Table of formation energy and volume per atom: crystals of space group Amm2

I ran PBEsol calculations in Quantum ESPRESSO for 12 crystals of space group Amm2 and collected their formation energy and volume per atom in the table below. I did not calculate the mean atomic mass. It is fixed by the formula of each crystal.

| crystal | formation energy (eV/atom) | mean atomic mass (u) | volume per atom (Å³) |
|---|---|---|---|
| HfTi3N2 | -1.4436 | 58 | 12.804 |
| Na4Au2CS | -0.1047 | 66 | 19.333 |
| Zr2HfTiN2 | -1.3938 | 73 | 14.643 |
| Na4Au2TeC | -0.0124 | 78 | 23.564 |
| Ti3Ta3Si4 | -0.7933 | 80 | 15.058 |
| Ni2Pd4Ge3 | -0.4299 | 85 | 13.764 |
| Ta5NbC3N3 | -0.8121 | 90 | 11.574 |
| Hf2Ru3MoSi3 | -0.7870 | 93 | 14.755 |
| GaIn3BiAs3 | -0.0717 | 106 | 29.104 |
| PdPtSi | -0.7153 | 110 | 14.120 |
| ScHf5FeSb2 | -0.4791 | 137 | 20.142 |
| AgAu2Sn | -0.0781 | 155 | 18.320 |

The volume per atom ranges from 11.574 Å³ for Ta5NbC3N3 to 29.104 Å³ for GaIn3BiAs3. As a rule in this table, a higher formation energy goes together with a larger volume per atom. I note Ni2Pd4Ge3 against Ti3Ta3Si4 as an exception: the formation energy is -0.4299 eV/atom vs. -0.7933 eV/atom, so the formation energy of Ni2Pd4Ge3 is higher, while its volume per atom, 13.764 Å³, is smaller than the 15.058 Å³ I get for Ti3Ta3Si4.